### Results for crystals that contain silver: density of states near the Fermi level, density, Fermi velocity and formation energy

The following table gives the density of states near the Fermi level, density, Fermi velocity and formation energy of 9 crystals that contain silver, as calculated in VASP with PBE.

```
crystal,DOS within 0.2 eV of the Fermi level (states/eV per atom),density (g/cm³),mean Fermi velocity (×10⁵ m/s),formation energy (eV/atom)
NiAgPt2 (P4/mmm),0.99,15.41,3.566,0.06
Ag3Au (R-3m),0.27,12.12,13.051,-0.02
LiAg (R-3m),0.33,5.73,10.137,-0.16
Li2AgAu (Heusler),0.26,8.54,9.672,-0.41
AlAgRhRu (F-43m),1.22,9.52,2.823,-0.04
LiAg2Ge (Heusler),0.25,7.37,9.788,-0.17
AgW (Pmma),0.73,14.54,4.248,0.67
TiAgS2 (R3m),0.57,5.13,3.356,-0.82
TiAlAg (I4mm),0.51,6.10,3.751,-0.22
```

The density ranges from 5.13 g/cm³ for TiAgS2 to 15.41 g/cm³ for NiAgPt2. In most cases, a higher formation energy goes together with a higher density.

Comparing LiAg with Li2AgAu shows an exception. The formation energy of LiAg is higher (−0.16 eV/atom against −0.41 eV/atom), while its density is lower (5.73 g/cm³ against 8.54 g/cm³). The mean density is 7.21 g/cm³ for the 3 crystals that contain lithium, and 10.47 g/cm³ for all the others.

As a rule, PBE produces slightly larger volumes than measured, and the densities come out correspondingly low.